Using r2SCAN as implemented in VASP, we obtain the lattice parameter a and band gap of 10 crystals of space group Cmm2 that contain arsenic, shown in the table.

\begin{tabular}{lrr}
\hline
crystal & a (Å) & band gap (eV) \\
\hline
Cu3AsSe2S2 & 7.5978 & 0.000 \\
Sr2Ca2As2O & 6.6379 & 1.589 \\
Sc3Al3Ga2As8 & 8.1978 & 0.960 \\
AlIn3As2N2 & 7.4976 & 0.000 \\
Mg3Sb2As2P2 & 8.7011 & 0.000 \\
AlGaIn2As2P2 & 8.1315 & 1.138 \\
Al3InSb2As2 & 8.4977 & 0.883 \\
Al3GaSb2As2 & 8.3709 & 0.752 \\
AlIn3As2P2 & 8.3148 & 1.123 \\
Al2Ga2SbAs3 & 8.1972 & 0.824 \\
\hline
\end{tabular}

No consistent trend links the band gap to the lattice parameter a among the crystals listed.

Whether each of these crystals can actually be made lies outside what these calculations show, and some exist only on paper.